Below you will find 12 point defects in crystals that contain molybdenum, each with its maximum gap near the Fermi level and outward shift of the neighbours as calculated in the unnamed code with PBE+D3(BJ).

<table>
<tr><th>crystal</th><th>crystal structure</th><th>defect</th><th>max. gap near the Fermi level (eV)</th><th>mean outward shift of neighbours (Å)</th></tr>
<tr><td>Mo2Se3S</td><td>P3m1</td><td>Se-on-Mo antisite (next to 3 S and 3 Se), cell of 24 atoms</td><td>0.342</td><td>0.089</td></tr>
<tr><td>Mo2SeS3</td><td>P3m1</td><td>Se-on-Mo antisite (next to 3 S and 3 Se), cell of 24 atoms</td><td>0.326</td><td>0.088</td></tr>
<tr><td>Mo2TeSe2S</td><td>P3m1</td><td>Se-on-S antisite, cell of 24 atoms</td><td>0.482</td><td>0.028</td></tr>
<tr><td>Mo3TeSeS4</td><td>Cm</td><td>Se-on-S antisite (site 2 of 4), cell of 27 atoms</td><td>0.682</td><td>0.014</td></tr>
<tr><td>WMoS4</td><td>Pm</td><td>W-on-Mo antisite, cell of 36 atoms</td><td>0.916</td><td>0.001</td></tr>
<tr><td>Mo4TeSe4S3</td><td>Cm</td><td>S-on-Se antisite (site 3 of 4), cell of 24 atoms</td><td>0.607</td><td>−0.021</td></tr>
<tr><td>Mo4SeS7</td><td>P3m1</td><td>S-on-Se antisite, cell of 48 atoms</td><td>0.672</td><td>−0.023</td></tr>
<tr><td>WMoSe2S2</td><td>Cm</td><td>W vacancy, cell of 35 atoms</td><td>0.425</td><td>−0.025</td></tr>
<tr><td>Mo2TeSe3</td><td>P3m1</td><td>Se-on-Te antisite, −1.5% biaxial strain in the (0001) plane, cell of 24 atoms</td><td>0.678</td><td>−0.030</td></tr>
<tr><td>Mo2Te2SeS</td><td>P3m1</td><td>Se-on-Te antisite (site 2 of 2), cell of 24 atoms</td><td>0.457</td><td>−0.034</td></tr>
<tr><td>W3MoS8</td><td>Imm2</td><td>S vacancy (site 1 of 4), cell of 23 atoms</td><td>0.435</td><td>−0.043</td></tr>
<tr><td>WMo3Se8</td><td>P-6m2</td><td>Se vacancy (site 4 of 4), cell of 47 atoms</td><td>0.262</td><td>−0.050</td></tr>
</table>

The Se-on-Mo antisite in Mo2Se3S has the largest outward shift of the neighbours in the table, at 0.089 Å. The smallest outward shift of the neighbours belongs to the Se vacancy in WMo3Se8, at −0.050 Å. Knowing the maximum gap near the Fermi level of a crystal here tells you little about its outward shift of the neighbours. If you separate out the 4 crystals that contain tungsten, their mean outward shift of the neighbours is −0.029 Å, compared with 0.014 Å for the rest.